We calculate the maximum atomic spin moment, change in volume per atom, distance to the site's neighbours and substitution energy of 9 zinc-doped crystals with PBE, using VASP 6.6.1, and collect the values in the table below.

| crystal | crystal structure | defect | max. spin moment of an atom (μB) | change in volume (%) | mean distance to neighbours (Å) | substitution energy (eV) |
|---|---|---|---|---|---|---|
| MnPd | CsCl type | Zn-doped, cell of 32 atoms | 3.9 | -0.24 | 2.66 | -0.7 |
| GaInO3 | R-3 | Zn-doped, cell of 40 atoms | 0.1 | 0.52 | 2.11 | 2.9 |
| MgAl2O4 | Imma | Zn-doped, cell of 28 atoms | 0.1 | 1.98 | 2.08 | 5.8 |
| Al5CoAg2 | P-3m1 | Zn-doped, cell of 32 atoms | 0.7 | -0.30 | 2.86 | 0.1 |
| Nb3Ga3N8 | Pm | Zn-doped, cell of 28 atoms | 0.1 | 0.00 | 2.05 | 2.0 |
| Fe3Ni20B6 | Fm-3m | Zn-doped, cell of 29 atoms | 3.2 | 1.15 | 2.25 | 0.7 |
| ScAlIn2O6 | R3 | Zn-doped, cell of 40 atoms | 0.1 | 1.66 | 2.10 | 5.8 |
| Co3S4 | Fd-3m | Zn-doped, cell of 28 atoms | 0.7 | 3.01 | 2.31 | -0.2 |
| NaLiN2O6 | R-3 | Zn-doped, cell of 40 atoms | 0.1 | 0.11 | 2.15 | 3.1 |

- Where the maximum atomic spin moment is larger, the substitution energy is mostly lower.
- Counter to this tendency, the substitution energy of Zn-doped Fe3Ni20B6 (0.7 eV) is higher than that of Zn-doped Co3S4 (-0.2 eV), even though the maximum atomic spin moment of Zn-doped Fe3Ni20B6 is larger (3.2 μB vs 0.7 μB).
- Averaged over the 4 crystals that contain oxygen, the substitution energy is 4.4 eV, compared with 0.4 eV for the rest.

The defects are neutral, and their energies refer to atoms exchanged with the pure elements.